Films that contain titanium and their ionisation energy, electron affinity and minimum direct gap

This table covers 8 films that contain titanium. It shows the ionisation energy, electron affinity and minimum direct gap of each. The values were computed with PBE+U, using SIESTA. The structures used here come from a relaxation with PBE.

| crystal | crystal structure | film | ionisation energy (eV) | electron affinity (eV) | minimum direct gap (eV) |
|---|---|---|---|---|---|
| ZrTiO4(100) | Pmn2_1 | 7.9 Å | 7.08 | 3.142 | 3.94 |
| TiGe2O6(001) | C2 | 17.6 Å | 8.02 | 4.146 | 3.87 |
| Sr2HfTiO6(100) | I4/m | 5.7 Å | 4.94 | 1.153 | 3.79 |
| MgTiO3(100) | C2/m | 19.0 Å | 7.32 | 3.710 | 3.78 |
| Mg2Ti3O8(100) | C2/m | 9.7 Å | 6.02 | 2.521 | 3.52 |
| SrTiO3(100) | I4/mcm | 5.6 Å | 5.10 | 1.697 | 3.41 |
| TiZnO3(010) | Pna2_1 | 7.6 Å | 6.98 | 3.809 | 3.22 |
| HfTiO4(100) | P2_1 | 4.9 Å | 7.26 | 4.418 | 2.90 |

The electron affinity mostly grows with the ionisation energy. A few crystals may break this pattern. Compare ZrTiO4(100) with TiZnO3(010). The ionisation energy is higher for ZrTiO4(100), at 7.08 eV against 6.98 eV. The electron affinity of ZrTiO4(100), 3.142 eV, is nevertheless smaller than that of TiZnO3(010), 3.809 eV. HfTiO4(100) has the largest electron affinity in the table, at 4.418 eV. Sr2HfTiO6(100) has the smallest, at 1.153 eV.